This table gives calculated values, not measured ones: the lattice parameter c, density, mean nearest-neighbour distance and band gap of 13 crystals of space group Amm2 that contain phosphorus, obtained with vdW-DF-cx in SIESTA 5.4.2.

| crystal | c (Å) | density (g/cm³) | mean nearest-neighbour distance (Å) | band gap (eV) |
|---|---|---|---|---|
| HfPN3 | 8.716 | 5.794 | 1.745 | 0.7 |
| In4Sb3P | 12.849 | 5.361 | 2.719 | 0.0 |
| GaIn3Sb3P | 12.663 | 5.302 | 2.684 | 0.0 |
| Ga2In2Sb3P | 12.514 | 5.268 | 2.615 | 0.0 |
| Ga4Sb3P | 12.051 | 5.126 | 2.542 | 0.0 |
| In4AsP3 | 11.973 | 4.842 | 2.583 | 0.2 |
| Ga2In2SbP3 | 11.841 | 4.751 | 2.492 | 0.0 |
| Ga2In2AsP3 | 11.611 | 4.623 | 2.460 | 0.5 |
| Ga3InAsP3 | 11.352 | 4.471 | 2.435 | 0.4 |
| Ga4AsP3 | 11.117 | 4.311 | 2.395 | 1.2 |
| TiPN3 | 8.491 | 3.101 | 1.716 | 0.5 |
| Li4SiPCN3 | 9.196 | 1.381 | 1.754 | 1.2 |
| Li4PC2N3 | 8.893 | 1.364 | 1.643 | 2.3 |

A higher density tends to go with a larger mean nearest-neighbour distance in this table. Counter to this tendency, the mean nearest-neighbour distance of HfPN3 (1.745 Å) is smaller than that of In4AsP3 (2.583 Å), even though the density of HfPN3 is higher (5.794 g/cm³ vs 4.842 g/cm³). Averaged over the 4 crystals that contain nitrogen, the density is 2.910 g/cm³, compared with 4.895 g/cm³ for the rest. Li4PC2N3 marks the lower end of the density values with 1.364 g/cm³, and HfPN3 the upper end with 5.794 g/cm³.